# Results for point defects in crystals that contain gallium: defect formation energy and gap between filled and empty levels

Below are the calculated defect formation energy and gap between filled and empty levels of 6 point defects in crystals that contain gallium. The calculations used r2SCAN+D3(BJ) as implemented in VASP 6.6.1.

| crystal | crystal structure | defect | defect formation energy (eV) | gap between filled and empty levels (eV) |
|---|---|---|---|---|
| AlGa2Te3 | C2/m | Xe interstitial, cell of 37 atoms | 3.70 | 0.8 |
| Ga2TeSe | P6_3mc | Te vacancy, cell of 31 atoms | 2.61 | 0.2 |
| Ga4Te3Se | P3m1 | Ga vacancy (site 2 of 4), cell of 31 atoms | 2.20 | 0.0 |
| GaGeTe | R-3m | Te-on-Ge antisite, cell of 24 atoms | 1.73 | 0.0 |
| AlGa7Se5S3 | P3m1 | S vacancy (site 2 of 3), cell of 47 atoms | 3.68 | 0.6 |
| GaIn3Se3S | P3m1 | S vacancy, cell of 31 atoms | 2.88 | 0.6 |

In most pairs of crystals, the one with the higher defect formation energy also has the larger gap between filled and empty levels.